This table brings together the formation energy, volume per atom and minimum direct gap of 7 crystals that contain zinc. The numbers come from calculations with optB88-vdW in VASP 6.6.1. The mean atomic mass in the table is not a calculated result but follows directly from each formula.

| crystal | structure | formation energy (eV/atom) | volume per atom (Å³) | minimum direct gap (eV) | mean atomic mass (u) |
|---|---|---|---|---|---|
| ZnBiAsSe | R3m | -0.240 | 29.9 | 0.6 | 107.1 |
| ZnBeTe2 | Pmc2_1 | -0.421 | 25.9 | 1.8 | 82.4 |
| Zn4TeSe3 | P-43m | -0.634 | 24.9 | 0.9 | 78.3 |
| ScZnAsSe | R3m | -0.810 | 26.1 | 1.6 | 66.1 |
| ZnS | P6_3mc | -0.952 | 20.1 | 2.0 | 48.7 |
| ZnS | wurtzite | -0.950 | 20.1 | 2.0 | 48.7 |
| ZnBeS2 | Pmc2_1 | -1.106 | 17.1 | 3.2 | 34.6 |

Sorting the table by volume per atom shows that the mean atomic mass mostly increases along with it, in the sense that a larger volume per atom tends to go with a higher mean atomic mass. Not every crystal fits, though. ScZnAsSe has a volume per atom of 26.1 Å³ against 25.9 Å³ for ZnBeTe2, but its mean atomic mass, at 66.1 u, is lower than the 82.4 u of ZnBeTe2. For the 3 entries that contain sulfur, the mean volume per atom comes to 19.1 Å³, while the remaining crystals average 26.7 Å³. At the top of the range, the volume per atom of ZnBiAsSe is largest, at 29.9 Å³. At the bottom sits ZnBeS2, with 17.1 Å³.